# Band gaps across crystals that contain oxygen

I ran 7 crystals that contain oxygen through CP2K 2026.2 at the PBE level. The table gives their band gaps. The structures were relaxed with r2SCAN before these calculations. The mean atomic mass isn't a calculated result. It follows from the formula.

```
crystal     structure  mean atomic mass (u)  band gap (eV)
CaTiO3           Imma                  27.2           2.22
LaNbAlPbO6     P4/nmm                  56.2           0.00
SnO2             Pbcn                  50.2           1.28
HfTiW2O8         P2/m                  60.2           0.00
La2TiZnO6         R-3                  48.7           3.07
Y4ZrHfO10        Amm2                  49.1           4.36
La2GePbO6      P4/mmm                  65.4           0.00
```

Band gap and mean atomic mass tend to go opposite ways. Where the band gap is larger, the mean atomic mass is usually lower. Compare Y4ZrHfO10 with CaTiO3. Y4ZrHfO10 has a larger band gap (4.36 eV against 2.22 eV). Its mean atomic mass, though, is higher: 49.1 u against 27.2 u.

Calculations like these cannot show that every crystal here can be made. Some of them are only known on paper.